The table lists lattice parameter a, lattice parameter b and formation energy for 8 crystals of space group Pmm2. All values were calculated with rVV10 in the unnamed plane-wave code.

```
crystal     a (Å)   b (Å)  formation energy (eV/atom)
Mg2ZnSn5O8   5.57  5.5684                     -1.6359
BaPbAsCl     4.40  6.5313                     -1.1452
SrPbPBr      4.24  4.9558                     -0.8632
BaPbNCl      3.90  5.7471                     -0.7112
MgZn2Sn5O8   5.56  5.5637                     -1.4757
BaPbPCl      4.33  6.3571                     -1.1075
SrPbPCl      4.22  5.1025                     -0.9647
SrPbPI       4.31  4.9008                     -0.7334
```

Sorting by the lattice parameter a roughly sorts the crystals by the formation energy in reverse. SrPbPI and SrPbPCl go against the tendency. The lattice parameter a is larger for SrPbPI, at 4.31 Å against 4.22 Å. Its formation energy is still higher, at -0.7334 eV/atom against -0.9647 eV/atom. The mean lattice parameter a is 4.21 Å among the 4 crystals that contain chlorine. It is 4.92 Å among the others. In the series SrPbPCl 4.22 Å, SrPbPBr 4.24 Å, SrPbPI 4.31 Å, one element moves down a group. The lattice parameter a rises at each step. The calculations say nothing about whether each crystal can be made. Some are only known on paper.